Volume per atom, formation energy and net spin moment per atom outside the frozen 4f shells across crystals of space group P6_3/mmc that contain cobalt, calculated values

Below are the volume per atom, formation energy and net spin moment per atom outside the frozen 4f shells for 13 crystals of space group P6_3/mmc that contain cobalt. All values come from PBE calculations that I ran in VASP.

```
crystal,volume per atom (Å³),formation energy (eV/atom),"net moment per atom, without frozen 4f (μB)"
Ho2Ga3Co,18.14,-0.53,0.058
Er2Al3Co,18.41,-0.49,0.026
Tb2Co3Si,15.37,-0.42,0.000
Tb2TmCo7B2,12.98,-0.35,0.268
Ho10Ga3Co,25.87,-0.34,0.000
Tb10Cd3Co,28.10,-0.21,0.000
Er2Co3Tc,15.56,-0.20,0.079
Pr3Co7B2,13.87,-0.18,0.000
SmZnCo2,15.94,-0.17,0.000
PrHfCo5,14.85,-0.13,0.638
TmIn2Co9,13.79,-0.02,1.083
ErIn2Co9,13.82,-0.02,1.082
Nd2YCo6Pb3,18.61,0.09,0.000
```

Comparing formation energy with volume per atom across these crystals gives no recognisable trend. Er2Al3Co and Nd2YCo6Pb3 differ little in volume per atom (18.41 Å³ versus 18.61 Å³) and clearly in formation energy (−0.49 eV/atom versus 0.09 eV/atom). Nd2YCo6Pb3 has the highest formation energy in the table, at 0.09 eV/atom, and Ho2Ga3Co the lowest formation energy, at −0.53 eV/atom.